Bismuth-doped crystals: change in volume per atom, distance to the site's neighbours and substitution energy

The table lists the change in volume per atom, distance to the site's neighbours and substitution energy of 13 bismuth-doped crystals, all calculated with PBEsol in VASP 6.6.1.

```
crystal      crystal structure                      defect  change in volume (%)  mean distance to neighbours (Å)  substitution energy (eV)
As3P                      R-3m  Bi-doped, cell of 32 atoms                  2.89                             2.75                       0.4
MgMnTeSe                    Cm  Bi-doped, cell of 32 atoms                  2.78                             2.96                       0.6
Cu2HgSiTe4               I-42m  Bi-doped, cell of 32 atoms                  0.38                             2.68                       1.0
Si2GeSn                    R3m  Bi-doped, cell of 28 atoms                  0.72                             2.68                       1.0
Hg5TeS4                  I-4m2  Bi-doped, cell of 50 atoms                  0.25                             2.81                       1.1
Si5Ge                     C2/m  Bi-doped, cell of 36 atoms                  1.69                             2.65                       1.4
ZnHgSe2                   P3m1  Bi-doped, cell of 32 atoms                  1.04                             2.74                       1.7
Cd5HgTe3S3                P3m1  Bi-doped, cell of 36 atoms                  0.23                             2.82                       1.7
Cd5TeSe4                  Imm2  Bi-doped, cell of 30 atoms                  1.73                             2.89                       1.9
BeTe                  wurtzite  Bi-doped, cell of 36 atoms                  0.18                             2.47                       2.3
Li2Mg3As2Se             P4/mmm  Bi-doped, cell of 32 atoms                  2.75                             2.80                       3.3
Ti2NbAs2C                 P3m1  Bi-doped, cell of 24 atoms                  4.03                             2.88                       3.5
LaAlO3                    Imma  Bi-doped, cell of 40 atoms                 -0.02                             2.68                       6.3
```

Among these crystals, Bi-doped LaAlO3 has the highest substitution energy, at 6.3 eV, while Bi-doped As3P has the lowest, at 0.4 eV. Across this set, the change in volume per atom does not follow the substitution energy in any clear way. Defect energies here refer to neutral defects, with atoms exchanged with the pure elements.